**Films with (11-20) faces: electron affinity, surface energy and mean nearest-neighbour distance**

Below are the calculated electron affinity, surface energy and mean nearest-neighbour distance of 11 films with (11-20) faces. All values were obtained with HSE06 in VASP 6.6.1.

```
crystal,crystal structure,film,electron affinity (eV),surface energy (J/m²),mean nearest-neighbour distance (Å)
GaBN2(11-20),P3m1,5.7 Å,2.7,0.11,1.5498
ScBN2(11-20),P3m1,4.6 Å,1.5,-0.39,1.6237
SrGeTeO6(11-20),P312,7.6 Å,4.4,1.22,1.8988
ZnHgS2(11-20),R3m,7.9 Å,4.1,0.25,2.3483
ZnAlAsSe(11-20),R3m,6.0 Å,4.2,0.63,2.4070
MgS(11-20),wurtzite,14.1 Å,2.7,0.59,2.4097
SrZn2P2(11-20),P-3m1,4.0 Å,2.3,0.67,2.4810
KZnP(11-20),P6_3/mmc,4.0 Å,1.3,0.45,2.5276
Ge2TeSe(11-20),R3m,6.1 Å,4.1,0.33,2.5436
Ga4CdSb4S(11-20),R3m,8.6 Å,3.7,0.48,2.5587
MgSnPbSe3(11-20),P3m1,6.2 Å,3.9,0.43,2.6448
```

The mean nearest-neighbour distance varies without clear dependence on the surface energy in this table. The largest mean nearest-neighbour distance in the table belongs to MgSnPbSe3(11-20), at 2.6448 Å. The smallest mean nearest-neighbour distance belongs to GaBN2(11-20), at 1.5498 Å.